The table lists the maximum atomic spin moment, change in volume per atom and maximum gap near the Fermi level of 11 point defects in crystals that contain oxygen, as calculated with r2SCAN in VASP 6.6.1.

| crystal | crystal structure | defect | max. spin moment of an atom (μB) | change in volume (%) | max. gap near the Fermi level (eV) |
|---|---|---|---|---|---|
| NaNO3 | R-3c | 16.7% F | 0.33 | 4.978 | 2.6 |
| Ta2O5 | Cmmm | Y-doped, cell of 28 atoms | 0.30 | 2.515 | 2.5 |
| Ba6Ni5O15 | R32 | Pd-doped, cell of 26 atoms | 1.62 | 2.127 | 0.7 |
| ZrO2 | P4_2/nmc | Y-doped, cell of 24 atoms | 0.07 | 2.031 | 4.5 |
| Sr3P2O8 | R-3m | 3.12% F | 0.31 | 1.313 | 2.6 |
| La3ScO6 | Amm2 | 8.33% F | 0.16 | 1.202 | 3.7 |
| Sc2SiGeO7 | Cm | 4.76% N | 0.58 | 0.791 | 2.4 |
| MgO | wurtzite | 6.25% N | 0.54 | 0.481 | 2.0 |
| NbVMoO8 | Cm | 6.25% F | 0.88 | 0.425 | 1.6 |
| MnSe2O6 | P2_1/c | 12.5% Sb | 2.83 | 0.319 | 1.0 |
| CaCO3 | R-3c | 25% Cu | 0.70 | -6.408 | 3.4 |

Among the crystals listed, Y-doped ZrO2 has the largest maximum gap near the Fermi level, at 4.5 eV, and Pd-doped Ba6Ni5O15 the smallest, at 0.7 eV. Crystals with a larger maximum atomic spin moment tend to have a smaller maximum gap near the Fermi level. An exception is formed by CaCO3 with 25% Cu and Y-doped Ta2O5: the maximum atomic spin moment of CaCO3 with 25% Cu (0.70 μB) is larger than that of Y-doped Ta2O5 (0.30 μB), yet its maximum gap near the Fermi level (3.4 eV) is larger than that of Y-doped Ta2O5 (2.5 eV).